# Results for the surface energy and ionisation energy of films with (100) faces

We calculated the surface energy and ionisation energy of 9 films with (100) faces with PBEsol, using VASP, and collected the results in the table below.

| crystal | crystal structure | film | surface energy (J/m²) | ionisation energy (eV) |
|---|---|---|---|---|
| ZrO2(100) | Pca2_1 | 13.1 Å | 1.5 | 7.289 |
| KLiZnS2(100) | I-4m2 | 3.9 Å | 0.4 | 4.788 |
| Al5As3P2(100) | Imm2 | 5.9 Å | 0.9 | 5.427 |
| Cs5Sr2Sb3(100) | I4/mmm | 11.7 Å | 0.3 | 2.122 |
| BiVO4(100) | P4/nbm | 11.2 Å | 0.2 | 7.093 |
| Li2GeO3(100) | Cmc2_1 | 9.6 Å | 0.6 | 6.233 |
| ZrHfO4(100) | P2_1 | 15.1 Å | 1.9 | 7.100 |
| SiO2(100) | rutile | 6.3 Å | 1.3 | 8.763 |
| In3AsPN(100) | Imm2 | 4.0 Å | 0.5 | 4.727 |

The extremes of the surface energy were 1.9 J/m² for ZrHfO4(100) and 0.2 J/m² for BiVO4(100). Across the table, the surface energy and the ionisation energy mostly increased together. Against this tendency, the surface energy of In3AsPN(100) (0.5 J/m²) exceeded that of BiVO4(100) (0.2 J/m²), while the ionisation energy of In3AsPN(100), at 4.727 eV, was lower than that of BiVO4(100), at 7.093 eV. The mean surface energy was 1.1 J/m² among the 5 crystals that contain oxygen and 0.5 J/m² among the others.